### Table: density of states near the Fermi level and mean nearest-neighbour distance of films that contain tantalum

For 10 films that contain tantalum, the table lists density of states near the Fermi level and mean nearest-neighbour distance. These are calculated values, obtained with PBEsol in GPAW.

| crystal | crystal structure | film | DOS within 0.2 eV of the Fermi level (states/eV per atom) | mean nearest-neighbour distance (Å) |
|---|---|---|---|---|
| Hf2TaC3(010) | Immm | 9.1 Å | 0.2 | 2.21 |
| TaNb2C3(010) | Immm | 6.7 Å | 0.4 | 2.15 |
| Ta2NbSi3Ge3(001) | C2 | 20.0 Å | 0.5 | 2.58 |
| HfTaSi2(11-20) | R-3m | 3.7 Å | 0.5 | 2.47 |
| TiTaSi2Ge2(110) | F222 | 8.4 Å | 0.6 | 2.54 |
| TaGe2(001) | Fddd | 11.1 Å | 0.6 | 2.59 |
| TaVP2(100) | Imm2 | 9.6 Å | 0.7 | 2.37 |
| TaSi2(0001) | P6_422 | 10.9 Å | 0.7 | 2.58 |
| TaNbC(11-20) | P3m1 | 6.2 Å | 0.9 | 2.10 |
| TaVRu2(110) | P4/mmm | 6.2 Å | 1.0 | 2.57 |

There is no obvious link between the mean nearest-neighbour distance and the density of states near the Fermi level here. The mean nearest-neighbour distance ranges from 2.10 Å for TaNbC(11-20) up to 2.59 Å for TaGe2(001). With a mean nearest-neighbour distance of 2.58 Å, Ta2NbSi3Ge3(001) is very close to TaVRu2(110) at 2.57 Å. Their density of states near the Fermi level is another matter, at 0.5 states/eV per atom and 1.0 states/eV per atom respectively.